Calculated surface energy, work function and density of states near the Fermi level for films with (10-10) faces

The table below lists the surface energy, work function and density of states near the Fermi level of 12 films with (10-10) faces. All values were calculated with PBEsol in VASP.

| crystal | crystal structure | film | surface energy (J/m²) | work function (eV) | DOS within 0.2 eV of the Fermi level (states/eV per atom) |
|---|---|---|---|---|---|
| CrPtTe4(10-10) | P-3m1 | 10.3 Å | 0.8 | 4.9 | 0.6 |
| CoCu(10-10) | NiAs type | 8.5 Å | 2.1 | 4.9 | 1.0 |
| MoN(10-10) | P6_3/mmc | 9.8 Å | 2.3 | 4.8 | 0.5 |
| Cu(10-10) | hcp | 10.9 Å | 1.7 | 4.8 | 0.4 |
| Co2Cu(10-10) | P-3m1 | 6.4 Å | 2.6 | 4.6 | 1.1 |
| NiTe(10-10) | NiAs type | 6.9 Å | 0.5 | 4.6 | 0.5 |
| CoCuSn2(10-10) | P-3m1 | 3.4 Å | 1.2 | 4.5 | 1.2 |
| TaNbC2(10-10) | R-3m | 4.5 Å | 3.8 | 4.5 | 0.5 |
| Ta2GaC(10-10) | P6_3/mmc | 5.4 Å | 2.8 | 4.4 | 0.5 |
| NbMo2(10-10) | P-3m1 | 3.9 Å | 3.2 | 4.3 | 1.1 |
| Mg2PtSi(10-10) | P6_3/mmc | 11.1 Å | 1.6 | 3.8 | 0.3 |
| Sc2Al(10-10) | P6_3/mmc | 16.8 Å | 1.6 | 3.7 | 1.1 |

The work function and the surface energy show no clear connection in these results.